### Volume per atom and minimum optical phonon frequency of crystals that contain tungsten

The table lists the volume per atom and minimum optical phonon frequency of 10 crystals that contain tungsten, calculated with PET-MAD-S 1.6 in UPET.

```
crystal   structure  volume per atom (Å³)  min. optical phonon at Γ (cm⁻¹)
WMoB8          C2/m                  8.42                            168.7
InRu2W      Heusler                 15.54                            117.7
Nb3Al2W3       Pmm2                 16.29                            100.2
WCS            C2/m                 11.74                             80.1
W2MoN3         P3m1                 11.84                             30.3
Hf2W           Cmmm                 19.68                             28.4
NbGa6W2        C222                 15.47                            -30.6
W5S8           C2/m                 17.17                            -80.4
W3Mo5N8          Cm                 10.11                           -127.4
Sr3WO6        Fm-3m                 15.30                           -155.8
```

The highest minimum optical phonon frequency belongs to WMoB8, at 168.7 cm⁻¹. The lowest belongs to Sr3WO6, at -155.8 cm⁻¹. Sorting by minimum optical phonon frequency gives no clear order in the volume per atom.

The phonon table uses negative numbers to denote imaginary frequencies. An imaginary frequency means the structure is unstable in the form considered.